**Calculated minimum direct gap, energy above the bulk and ionisation energy for sheets that contain bromine**

For 13 sheets that contain bromine, the minimum direct gap, energy above the bulk and ionisation energy were obtained from rev-vdW-DF2 calculations carried out in Quantum ESPRESSO, and the results are compiled below.

\begin{tabular}{lrrrr}
\hline
crystal & form & minimum direct gap (eV) & energy above the bulk (J/m²) & ionisation energy (eV) \\
\hline
Cd3Br4Cl2 & single layer & 3.3 & 0.19 & 7.5 \\
AlTlBr4 & 2 layers & 3.0 & 0.23 & 6.7 \\
CdPbBr4 & 2 layers & 3.0 & 0.19 & 6.9 \\
PbBrF & 2 layers & 2.7 & 0.37 & 7.2 \\
PbBr2 & 3 layers & 2.6 & 0.16 & 7.0 \\
InBr3 & 3 layers & 2.5 & 0.19 & 7.3 \\
SnPbBr4 & 2 layers & 2.4 & 0.18 & 6.6 \\
Al2InTlBr8 & single layer & 2.4 & 0.22 & 6.2 \\
InBr & 3 layers & 1.6 & 0.32 & 4.7 \\
Ge2BrN & single layer & 1.2 & 0.27 & 5.6 \\
Ge2PBr & single layer & 1.2 & 0.28 & 5.7 \\
WBr2O2 & 2 layers & 0.8 & 0.12 & 6.9 \\
La2GeBr2 & 3 layers & 0.4 & 0.19 & 4.9 \\
\hline
\end{tabular}

The upper end of the ionisation energy range is occupied by Cd3Br4Cl2 (7.5 eV) and the lower end by InBr (4.7 eV). In most cases, the minimum direct gap is larger where the ionisation energy is higher. An exception is provided by InBr3 and AlTlBr4: InBr3 has the higher ionisation energy (7.3 eV against 6.7 eV), yet its minimum direct gap is smaller (2.5 eV against 3.0 eV). The mean ionisation energy is 5.4 eV for the 3 members that contain germanium and 6.7 eV for the remainder of the set.